For 10 crystals that contain oxygen, the density and mean nearest-neighbour distance were calculated with PET-MAD-S 1.6. The program used was UPET. The table below shows the results. The mean atomic mass in the table is not a result of the calculations. It follows directly from the chemical formula.

```
crystal     structure  density (g/cm³)  mean atomic mass (u)  mean nearest-neighbour distance (Å)
RhO2           rutile              7.2                 44.97                                1.947
PbO2           rutile              9.3                 79.73                                2.175
ZrTi3O8          Amm2              4.5                 30.23                                1.886
LiLa2TaO6      P2_1/c              7.3                 56.17                                2.081
LuH3O3           P6_3              6.6                 32.28                                1.159
IrWO5            Amm2              8.3                 65.15                                1.881
TaNb2AsO10         Pm              5.4                 42.98                                1.824
LuYAl2O6          R32              6.9                 41.38                                1.950
ZrMoO5             Pm              4.7                 38.17                                1.880
BaSO4            Cmcm              3.8                 38.90                                1.687
```

Among these crystals, the mean nearest-neighbour distance ranges from 1.159 Å for LuH3O3 to 2.175 Å for PbO2. When the crystals are compared by density, those with a higher density mostly also have a larger mean nearest-neighbour distance. Compare LuH3O3 and ZrTi3O8. LuH3O3 has the higher density, 6.6 g/cm³ against 4.5 g/cm³. Its mean nearest-neighbour distance, however, is smaller: 1.159 Å against 1.886 Å.